### Crystals of space group R-3m: band gaps

This brief covers 6 crystals of space group R-3m. Their band gaps, as listed in the table, were calculated with G0W0@PBE in VASP. The geometries were not optimised in these runs but taken from relaxations performed with HSE06. The mean atomic mass is not a calculated result but follows directly from the chemical formula.

| crystal | mean atomic mass (u) | band gap (eV) |
|---|---|---|
| ScAgO2 | 46 | 3.5 |
| ScAuO2 | 68 | 3.1 |
| CuScO2 | 35 | 3.5 |
| LiScO2 | 21 | 5.3 |
| NaScO2 | 25 | 3.3 |
| MgCN2 | 16 | 6.2 |

- The largest band gap in the table belongs to MgCN2 (6.2 eV). The smallest belongs to ScAuO2 (3.1 eV).
- Crystals with a higher mean atomic mass tend to have a smaller band gap.
- ScAgO2 and NaScO2 run against this tendency. The mean atomic mass of ScAgO2 is higher (46 u against 25 u), yet its band gap is larger (3.5 eV against 3.3 eV).